### Density, volume per atom and bulk modulus for a set of crystals that contain phosphorus

Please find below the density, volume per atom and bulk modulus of 12 crystals that contain phosphorus, which I calculated with PBEsol in VASP.

```
crystal             density (g/cm³)  volume per atom (Å³)  bulk modulus (GPa)
K4Na4AsPCl2 (Pm)                2.0                  28.8                14.5
KTiPBr2 (P-6m2)                 3.3                  27.7                40.7
Li4Mg4AsP3 (P-43m)              2.2                  18.1                54.3
GaIn4As4P (I-4m2)               5.4                  26.5                59.8
HgP2 (P4_32_12)                 6.4                  22.6                66.0
Ca3Ag3As2P (P-6)                5.7                  20.1                73.6
AlGa2P2N (Cm)                   4.0                  16.7               105.3
Al2Ga4P3N3 (C222)               4.3                  15.0               123.1
AlGa2PN2 (P3m1)                 4.6                  13.7               129.2
Al4PN3 (R3m)                    3.0                  12.4               148.0
Nb2AsP3 (Cm)                    6.1                  16.2               158.4
Sr2InPO6 (Fm-3m)                6.1                  11.4               175.4
```

Crystals with a larger volume per atom tend, on the whole, to have a lower bulk modulus. For HgP2 and Li4Mg4AsP3 the tendency is reversed. The volume per atom is 22.6 Å³ for HgP2 and 18.1 Å³ for Li4Mg4AsP3, while the bulk modulus is 66.0 GPa and 54.3 GPa, so that the bulk modulus of HgP2 is higher despite its larger volume per atom. The 4 crystals that contain aluminium have a mean bulk modulus of 126.4 GPa, the others one of 80.3 GPa.